# Computed maximum zone-centre phonon frequency without LO shift and lattice parameter a of crystals of the CsCl type

This table gives computed maximum zone-centre phonon frequency without LO shift and lattice parameter a for 8 crystals of the CsCl type. The calculations used PET-OMat-S as implemented in UPET 0.3.1.

| crystal | max. phonon at Γ, no LO shift (cm⁻¹) | a (Å) |
|---|---|---|
| VCu | 205.7 | 2.962 |
| ZnAg | 143.9 | 3.184 |
| ThP | 187.7 | 3.552 |
| CePt | 82.0 | 3.573 |
| ThAs | 131.2 | 3.658 |
| TmHg | 75.5 | 3.674 |
| ThSb | 111.9 | 3.863 |
| ThBi | 94.6 | 3.944 |

We observe an inverse trend between the lattice parameter a and the maximum zone-centre phonon frequency without LO shift. Exceptions may occur. The trend does not hold for ThSb and CePt. ThSb has a lattice parameter a of 3.863 Å, which is larger than the 3.573 Å of CePt. Its maximum zone-centre phonon frequency without LO shift of 111.9 cm⁻¹ is still higher than the 82.0 cm⁻¹ of CePt. The comparison of ThBi with TmHg gives another counterexample. For ThBi, the lattice parameter a is 3.944 Å, and for TmHg, it is 3.674 Å. Despite the larger lattice parameter a, ThBi has a maximum zone-centre phonon frequency without LO shift of 94.6 cm⁻¹, which is higher than the 75.5 cm⁻¹ of TmHg.